Calculated elastic constant C13, minimum direct gap, elastic constant C44 and elastic constant C11 for crystals that contain zirconium

Calculated elastic constant C13, minimum direct gap, elastic constant C44 and elastic constant C11 of 6 crystals that contain zirconium (PBEsol, VASP 6.6.1).

| crystal | structure | C13 (GPa) | minimum direct gap (eV) | C44 (GPa) | C11 (GPa) |
|---|---|---|---|---|---|
| Zr3HfO8 | P-4m2 | 67 | 4.092 | 30.69 | 379.81 |
| MgZrB2O6 | R-3 | 85 | 4.379 | 67.41 | 306.12 |
| ZrO2 | P4_2/mnm | 150 | 3.587 | 94.14 | 254.50 |
| Sr2ZrHfO6 | P4/m | 98 | 3.565 | 93.64 | 254.25 |
| Zr2HfPb3O9 | P3m1 | 86 | 2.982 | 48.39 | 242.37 |
| KZrPBr2 | P-6m2 | 16 | 0.871 | 16.51 | 56.05 |

Where the minimum direct gap is larger, the elastic constant C11 is mostly higher as well. The trend does not hold for MgZrB2O6 and Zr3HfO8. MgZrB2O6 has the larger minimum direct gap, 4.379 eV against 4.092 eV, but its elastic constant C11 is lower, 306.12 GPa against 379.81 GPa.